I ran PET-OMat-S calculations in UPET on 12 point defects in crystals that contain lithium to get their defect formation energy and outward shift of the neighbours. The table gives the results.

\begin{tabular}{lrrrr}
\hline
crystal & crystal structure & defect & defect formation energy (eV) & mean outward shift of neighbours (Å) \\
\hline
LiO & P6\_3/mmc & O vacancy, cell of 31 atoms & -2.045 & -0.149 \\
Li2AgSn & Heusler & Li-on-Sn antisite, cell of 32 atoms & 0.399 & 0.026 \\
LiHg3 & P6\_3/mmc & Hg-on-Li antisite, cell of 24 atoms & 0.403 & 0.054 \\
LiMg7 & P-6m2 & Mg vacancy (site 2 of 3), +0.5\% biaxial strain in the (0001) plane, cell of 47 atoms & 0.792 & -0.018 \\
Li4RhH4 & I4/m & H vacancy, cell of 35 atoms & 0.837 & 0.075 \\
LiF & rock salt & F vacancy, cell of 31 atoms & 0.993 & 0.047 \\
Li3Bi & P6\_3/mmc & Li vacancy (11-fold site), cell of 23 atoms & 1.301 & -0.063 \\
Li3Au & Fm-3m & Li-on-Au antisite, cell of 32 atoms & 2.279 & 0.098 \\
LiAuS & Fddd & Li vacancy, cell of 23 atoms & 2.343 & 0.093 \\
LiTi2InO6 & R3 & Ti vacancy (site 1 of 2), cell of 39 atoms & 13.958 & 0.363 \\
Li2TiO3 & Immm & Ti vacancy, cell of 29 atoms & 14.073 & 0.193 \\
Li2TaNbO6 & R3 & Nb vacancy, cell of 39 atoms & 16.440 & 0.252 \\
\hline
\end{tabular}

There is a tendency for the outward shift of the neighbours to be larger in crystals whose defect formation energy is higher, but it does not hold for every pair. The Li vacancy in Li3Bi does not fit this: its defect formation energy is higher than that of the Hg-on-Li antisite in LiHg3 (1.301 eV against 0.403 eV), yet its outward shift of the neighbours is smaller (−0.063 Å against 0.054 Å). The defects are neutral, and their energies are for atoms exchanged with the pure elements.